Results for point defects in crystals that contain zinc: outward shift of the neighbours and maximum gap near the Fermi level

This memo covers 9 point defects in crystals that contain zinc. For each one the table gives outward shift of the neighbours and maximum gap near the Fermi level, as calculated with PBE in VASP 6.6.1.

| crystal | crystal structure | defect | mean outward shift of neighbours (Å) | max. gap near the Fermi level (eV) |
|---|---|---|---|---|
| MgZn4Cd3O8 | P3m1 | O vacancy (site 5 of 8), cell of 47 atoms | -0.12 | 0.4 |
| InGaZnO4 | R3m | O vacancy (next to 3 In and 1 Zn), cell of 27 atoms | -0.09 | 0.9 |
| Zn2Hg2SeS3 | Pmm2 | S-on-Se antisite, cell of 32 atoms | -0.09 | 0.3 |
| MgZnO2 | R3m | O vacancy (next to 1 Mg and 3 Zn), +3% biaxial strain in the (0001) plane, cell of 27 atoms | -0.08 | 1.6 |
| Mg3Zn4O7 | R3m | O vacancy (site 4 of 7), cell of 41 atoms | -0.07 | 0.8 |
| Mg2ZnCdO4 | P3m1 | O vacancy (next to 3 Cd and 1 Mg), cell of 31 atoms | -0.04 | 1.3 |
| Mg5ZnO6 | C2/m | O vacancy (next to 6 Mg), cell of 23 atoms | 0.01 | 1.4 |
| ScZnInO4 | Imma | O vacancy (next to 2 In, 1 Sc and 1 Zn), cell of 27 atoms | 0.02 | 1.4 |
| Mg7ZnO8 | P2/m | Mg vacancy (site 2 of 5), cell of 31 atoms | 0.12 | 3.6 |

In most cases a larger maximum gap near the Fermi level goes along with a larger outward shift of the neighbours. The O vacancy in MgZnO2 goes against this: its maximum gap near the Fermi level is larger than that of the O vacancy in Mg2ZnCdO4 (1.6 eV against 1.3 eV), yet its outward shift of the neighbours is smaller (-0.08 Å against -0.04 Å). Of all the crystals listed, the Mg vacancy in Mg7ZnO8 has the largest maximum gap near the Fermi level (3.6 eV) and the S-on-Se antisite in Zn2Hg2SeS3 the smallest (0.3 eV).